### Crystals that contain titanium: computed bulk modulus and transverse speed of sound

Listed are 14 crystals that contain titanium with their bulk modulus and transverse speed of sound, all calculated with PBEsol as implemented in the unnamed plane-wave code.

| crystal | bulk modulus (GPa) | transverse speed of sound (km/s) |
|---|---|---|
| TiNbB4 (P6/mmm) | 284.00 | 6.584 |
| HfTi2C2N (P-3m1) | 267.26 | 4.923 |
| TiNb2Si2 (P4/mbm) | 193.35 | 4.581 |
| ZrTiCo2P2 (P-4m2) | 190.36 | 3.967 |
| BaTi2PbO6 (Fm-3m) | 185.40 | 3.852 |
| Ti2TaSi2 (P4/mbm) | 177.10 | 4.046 |
| BaNaTi2O6 (P4/mmm) | 168.93 | 4.516 |
| Ti2NiPtGe2 (P-4m2) | 162.68 | 2.971 |
| Ti6NO (P-31c) | 162.62 | 4.359 |
| La2TiInO6 (R-3) | 158.62 | 2.696 |
| ZrTiNi2Ge2 (P-4m2) | 155.11 | 3.505 |
| TiTaGe2 (P4/mmm) | 143.45 | 2.459 |
| TiCuAg2 (P3m1) | 124.64 | 1.878 |
| MgTi2PbO6 (Pmm2) | 64.73 | 2.046 |

The transverse speed of sound tends to follow the bulk modulus: a higher bulk modulus usually comes with a higher transverse speed of sound. The tendency does not hold for ZrTiCo2P2 and BaNaTi2O6. With a higher bulk modulus (190.36 GPa against 168.93 GPa), ZrTiCo2P2 still has a lower transverse speed of sound (3.967 km/s against 4.516 km/s). The transverse speeds of sound span 1.878 km/s (TiCuAg2) to 6.584 km/s (TiNbB4).

These results do not tell whether each crystal can be prepared, and some of the structures exist only on paper.